# A table of outward shift of the neighbours and maximum shift of a host atom for nitrogen vacancies

For each of 6 nitrogen vacancies, the table shows the outward shift of the neighbours and maximum shift of a host atom. These are calculated values (SevenNet-0, SevenNet 0.13.0).

```
crystal,crystal structure,defect,mean outward shift of neighbours (Å),max. shift of a host atom (Å)
Si2GeN4,P2_1/m,"N vacancy (site 2 of 4), cell of 27 atoms",-0.12,0.35
ZnSiN2,R3m,"N vacancy (next to 3 Si and 1 Zn), −1.2% biaxial strain in the (0001) plane, cell of 27 atoms",-0.16,0.33
MgGeN2,P3m1,"N vacancy (next to 1 Ge and 3 Mg), −2.25% biaxial strain in the (0001) plane, cell of 35 atoms",0.02,0.15
Al3In2N5,R-3m,"N vacancy (site 1 of 3), cell of 39 atoms",0.03,0.15
GaAlN2,P-4m2,"N vacancy, cell of 31 atoms",-0.06,0.18
AlN,zinc blende,"N vacancy, cell of 31 atoms",0.00,0.01
```

On the whole, the outward shift of the neighbours drops as the maximum shift of a host atom rises, though not in every case. The N vacancy in Al3In2N5 and the N vacancy in AlN run the other way. The maximum shift of a host atom of the N vacancy in Al3In2N5, at 0.15 Å, is larger than the 0.01 Å of the N vacancy in AlN, yet the outward shift of the neighbours of the N vacancy in Al3In2N5 is larger, at 0.03 Å against 0.00 Å. The N vacancy in Si2GeN4 has the largest maximum shift of a host atom in the table, at 0.35 Å. The N vacancy in AlN has the smallest maximum shift of a host atom, at 0.01 Å.